Calculations with the unnamed plane-wave code at the PBEsol level supply the defect formation energy, outward shift of the neighbours, maximum shift of a host atom and density of states near the Fermi level of the 13 point defects in crystals that contain palladium assembled in the table.

```
crystal	crystal structure	defect	defect formation energy (eV)	mean outward shift of neighbours (Å)	max. shift of a host atom (Å)	DOS within 0.4 eV of the Fermi level (states/eV per atom)
LaScPd6	P4/mmm	La vacancy, cell of 31 atoms	5.05	-0.10	0.17	0.69
Fe12PdPt3	I4/mmm	Pt vacancy (site 2 of 2), cell of 31 atoms	3.13	-0.07	0.08	1.19
NiPdSiGe	P2_1/m	Ge-on-Pd antisite, cell of 32 atoms	2.45	0.04	0.32	0.37
Pd2Si	Pnma	Pd vacancy (4-fold site), cell of 23 atoms	1.75	-0.09	0.21	0.21
LuInPd	P-62m	Pd vacancy (next to 6 In and 3 Lu), cell of 26 atoms	1.44	-0.09	0.31	0.56
PdGe	Pnma	Ge-on-Pd antisite, cell of 32 atoms	1.36	0.05	0.16	0.33
TlPd3	I4/mmm	Tl-on-Pd antisite (site 3 of 3), cell of 32 atoms	1.34	0.04	0.14	0.39
PdPt2	I4/mmm	Pd vacancy, cell of 26 atoms	1.33	-0.05	0.06	1.48
Pd5GeSn	P4/mmm	Pd vacancy (12-fold site), cell of 27 atoms	1.29	-0.03	0.04	0.25
PdPt3Si4	Pm	Si vacancy (site 1 of 4), cell of 31 atoms	1.11	-0.01	0.16	0.24
PdPtW	Imm2	Pd-on-W antisite, −1.2% biaxial strain in the (001) plane, cell of 27 atoms	0.68	0.02	0.05	0.62
Sc2Al3Pd3	P-4m2	Al-on-Sc antisite (next to 4 Al and 8 Pd), cell of 32 atoms	0.25	-0.06	0.09	0.65
LaPd5	P6/mmm	La-on-Pd antisite (6-fold site), cell of 36 atoms	-1.30	0.08	0.29	0.63
```

Within this table, the maximum shift of a host atom and the density of states near the Fermi level show no clear relation to each other. Averaged over the 4 crystals that contain platinum, the density of states near the Fermi level is 0.88 states/eV per atom, while the other crystals average 0.45 states/eV per atom.

All defects considered here are neutral, with energies given for atoms exchanged with the pure elements.